## Results of a calculation of electron affinity, surface energy, band gap and ionisation energy for films that contain phosphorus

We calculated the electron affinity, surface energy, band gap and ionisation energy of 16 films that contain phosphorus with r2SCAN+D3(BJ) as implemented in the unnamed plane-wave code, and the table that follows reports the values obtained.

| crystal | crystal structure | film | electron affinity (eV) | surface energy (J/m²) | band gap (eV) | ionisation energy (eV) |
|---|---|---|---|---|---|---|
| BaCdPF(100) | P4/nmm | 10.9 Å | 2.53 | 0.89 | 1.21 | 3.7 |
| LiZnP(110) | half-Heusler | 14.2 Å | 2.85 | 0.92 | 1.33 | 4.2 |
| Ca2PN3(001) | Cmce | 5.6 Å | 1.55 | 1.53 | 2.65 | 4.2 |
| Ga3Sb2P(010) | Imm2 | 18.7 Å | 4.17 | 0.70 | 0.53 | 4.7 |
| In5AsP3N(010) | Imm2 | 6.1 Å | 4.63 | 0.90 | 0.27 | 4.9 |
| Al2SbP(11-20) | R3m | 18.5 Å | 4.26 | 0.76 | 0.66 | 4.9 |
| In6SbAs2P3(10-10) | P31m | 13.0 Å | 3.94 | 0.65 | 1.21 | 5.1 |
| ZnP2(100) | Pna2_1 | 13.8 Å | 3.51 | 0.80 | 1.65 | 5.2 |
| GaInAsP(11-20) | R3m | 12.4 Å | 3.92 | 0.84 | 1.38 | 5.3 |
| GaIn2AsP2(010) | Cc | 12.3 Å | 4.01 | 0.83 | 1.35 | 5.4 |
| GaInP2(11-20) | P3m1 | 10.0 Å | 3.81 | 0.78 | 1.68 | 5.5 |
| BeSnP2(110) | I-42d | 5.7 Å | 5.15 | 1.21 | 0.35 | 5.5 |
| Al2GaAsP2(010) | Imm2 | 7.8 Å | 4.18 | 1.07 | 1.50 | 5.7 |
| AlGa2P3(100) | Imm2 | 11.7 Å | 4.22 | 1.12 | 1.47 | 5.7 |
| GaAlP2(110) | I-42d | 5.8 Å | 5.01 | 1.19 | 0.77 | 5.8 |
| AlGa4P5(100) | Imm2 | 3.9 Å | 3.65 | 0.88 | 2.25 | 5.9 |

The electron affinity and the band gap broadly move in opposite directions, so that crystals whose electron affinity is larger usually have a smaller band gap. One pair that departs from this trend is Al2GaAsP2(010) and BaCdPF(100). Although the electron affinity of Al2GaAsP2(010) is larger (4.18 eV compared with 2.53 eV), its band gap of 1.50 eV is larger than the 1.21 eV found for BaCdPF(100).